## Calculated Young's modulus, mean nearest-neighbour distance, bulk modulus and linear thermal expansion coefficient at 300 K of crystals of space group Immm

The entries in the table are the Young's modulus, mean nearest-neighbour distance, bulk modulus and linear thermal expansion coefficient at 300 K of 18 crystals of space group Immm, computed with PBEsol in VASP 6.6.1.

```
crystal	Young's modulus (GPa)	mean nearest-neighbour distance (Å)	bulk modulus (GPa)	linear thermal expansion at 300 K (×10⁻⁶/K)
FeW2B2	538.30	2.096	363.6	5.4
NiW2B2	520.97	2.086	348.5	5.5
TiTa2C3	551.42	2.187	318.9	5.2
VPt2	345.14	2.673	280.2	7.9
Si3GeO8	455.16	1.781	276.4	4.6
W3SnO8	242.06	1.998	234.9	5.1
TaPd2	232.03	2.761	233.7	8.6
HfGe3O8	290.19	1.911	222.7	4.4
VPd2	242.22	2.662	222.7	9.5
Ge3SnO8	282.65	1.906	214.3	5.7
Al8RuOs3	349.40	2.595	196.5	7.4
GeSn3O8	233.66	1.969	195.7	4.5
Sn3PbO8	193.57	2.078	174.8	4.0
Ca2MgPd2	69.35	2.815	60.4	14.6
Ca5Se4S	88.05	2.895	53.7	14.3
Li9BiSb2	62.14	2.817	32.5	33.1
RbO	29.48	2.148	29.2	28.4
Rb6TeSe2	16.87	3.471	14.4	28.6
```

Crystals with a higher Young's modulus tend to have a higher bulk modulus as well, although the trend is not without exceptions. Al8RuOs3 and W3SnO8 show that the rule can fail. The Young's modulus is higher for Al8RuOs3 (349.40 GPa) than for W3SnO8 (242.06 GPa), whereas the bulk modulus is lower for Al8RuOs3 (196.5 GPa) than for W3SnO8 (234.9 GPa). The highest bulk modulus in the table belongs to FeW2B2 (363.6 GPa), the lowest to Rb6TeSe2 (14.4 GPa).